Each row gives minimum direct gap, minimum optical phonon frequency, maximum zone-centre phonon frequency without LO shift and density for one of 6 crystals of space group I4/mmm. The values come from PBE+D3(BJ) calculations in Quantum ESPRESSO.

| crystal | minimum direct gap (eV) | min. optical phonon at Γ (cm⁻¹) | max. phonon at Γ, no LO shift (cm⁻¹) | density (g/cm³) |
|---|---|---|---|---|
| BaO2 | 2.3 | 152.7 | 882.41 | 5.58 |
| SnF4 | 3.3 | 132.4 | 648.96 | 4.67 |
| SrO2 | 3.1 | 57.7 | 902.87 | 4.72 |
| Bi2SeO2 | 1.5 | 54.1 | 434.37 | 9.54 |
| Na2MgF4 | 6.0 | −43.6 | 580.10 | 2.72 |
| CaO2 | 3.0 | −79.2 | 890.56 | 3.28 |

Bi2SeO2 has the highest density in the table, at 9.54 g/cm³. Na2MgF4 has the lowest, at 2.72 g/cm³. Crystals with a higher density mostly have a smaller minimum direct gap. An exception: SnF4 has a higher density than CaO2 (4.67 g/cm³ against 3.28 g/cm³), yet its minimum direct gap of 3.3 eV is larger than the 3.0 eV of CaO2. Down the group, with only one element changed, the density rises steadily: CaO2 3.28 g/cm³, SrO2 4.72 g/cm³, BaO2 5.58 g/cm³. In the table below, a phonon frequency with a minus sign is imaginary. The structure is then not stable in the form given.